# Calculated maximum shift of a host atom, defect formation energy and density of states near the Fermi level of point defects in crystals that contain carbon

Calculations with PBE in VASP gave the maximum shift of a host atom, defect formation energy and density of states near the Fermi level of 17 point defects in crystals that contain carbon. The table below shows the results.

```
crystal     crystal structure                                               defect  max. shift of a host atom (Å)  defect formation energy (eV)  DOS within 0.4 eV of the Fermi level (states/eV per atom)
TaWSi2C4                 P3m1                    Cu interstitial, cell of 33 atoms                          0.284                          2.11                                                       0.33
ZrNbC2                   R-3m                     N interstitial, cell of 29 atoms                          0.182                          2.95                                                       0.28
Si4Ge2SnC3               P3m1            C vacancy (site 2 of 3), cell of 29 atoms                          1.293                         −0.04                                                       0.21
LaC2                   I4/mmm                     O interstitial, cell of 25 atoms                          0.329                         −2.68                                                       0.27
ZrTa2C3                  Immm                         Zr vacancy, cell of 29 atoms                          0.117                          5.30                                                       0.25
HfTaAlC                 P-3m1                  Al-on-Ta antisite, cell of 32 atoms                          0.035                          1.85                                                       0.34
TaSiC2                    R3m                    Li interstitial, cell of 29 atoms                          0.634                          0.13                                                       0.30
Ti2InC               P6_3/mmc                  Ti-on-In antisite, cell of 32 atoms                          0.024                          1.28                                                       0.56
TaNbC2                   R-3m           C vacancy (next to 6 Nb), cell of 31 atoms                          0.076                          0.23                                                       0.34
Si8GeC3                    Cm            C vacancy (site 2 of 3), cell of 35 atoms                          0.563                          0.95                                                       0.18
Hf2TiCN2                P-3m1                          C vacancy, cell of 23 atoms                          0.051                          1.89                                                       0.36
ZrTaC2                 P4/mmm                         Ta vacancy, cell of 31 atoms                          0.153                          5.63                                                       0.24
TaNbCN                   P3m1                    N-on-C antisite, cell of 36 atoms                          0.014                         −1.88                                                       0.48
Ti2CN                    R-3m                     H interstitial, cell of 29 atoms                          0.110                          1.45                                                       0.32
Zr4C3N                   R-3m            C vacancy (site 2 of 2), cell of 31 atoms                          0.074                          1.45                                                       0.24
ScTaC2                   R-3m                     C interstitial, cell of 29 atoms                          0.443                          3.48                                                       0.20
Ta3NbSiC3                Immm  C vacancy (next to 2 Nb and 4 Ta), cell of 31 atoms                          0.121                          0.51                                                       0.46
```

The lowest defect formation energy is found for the O interstitial in LaC2, with −2.68 eV. The highest is found for the Ta vacancy in ZrTaC2, with 5.63 eV. In this table, the defect formation energy and the density of states near the Fermi level show no clear relation. Averaged over the 4 crystals that contain zirconium, the defect formation energy is 3.83 eV. Averaged over the others, it is 0.71 eV. All defects here are neutral, and their energies refer to atoms exchanged with the pure elements.